# Table of minimum optical phonon frequencies for crystals that contain phosphorus

For 15 crystals that contain phosphorus, the minimum optical phonon frequencies were calculated with PBE, using the unnamed code, and are collected in the table below. The mean atomic mass is simply worked out from the formula, not obtained from the calculations.

| crystal | mean atomic mass (u) | min. optical phonon at Γ (cm⁻¹) |
|---|---|---|
| HfTiSbP (P6_3mc) | 94.8 | 78.18 |
| LaPd2P2 (I4/mmm) | 82.7 | 73.07 |
| In4As2PN (Cm) | 81.8 | 40.44 |
| Nb2AsP (Imm2) | 72.9 | 154.45 |
| InBSbP (R3m) | 69.6 | 64.89 |
| Ge3Sn3P8 (R3) | 58.7 | 38.97 |
| InBAsP (P-4m2) | 57.9 | 29.01 |
| NiMoP2 (P6_3/mmc) | 54.1 | 116.50 |
| Al6SbAs3P2 (Cm) | 47.5 | 73.62 |
| BiPO5 (Cc) | 45.7 | 65.56 |
| LuPO4 (I4_1/amd) | 45.0 | 122.68 |
| BaSnP2O8 (C2/m) | 37.2 | 36.26 |
| Li3PSe2S2 (Fmm2) | 34.2 | 59.94 |
| Li2MnCoP2 (P-4m2) | 31.6 | 231.84 |
| VPO4 (Cmcm) | 24.3 | 184.97 |

The highest minimum optical phonon frequency belongs to Li2MnCoP2, at 231.84 cm⁻¹. The lowest minimum optical phonon frequency belongs to InBAsP, at 29.01 cm⁻¹. Sorting the crystals by minimum optical phonon frequency leaves the mean atomic mass without any clear order, so the two appear unrelated in this set. The 3 crystals that contain indium have a mean minimum optical phonon frequency of 44.78 cm⁻¹. For the others, the mean is 103.00 cm⁻¹.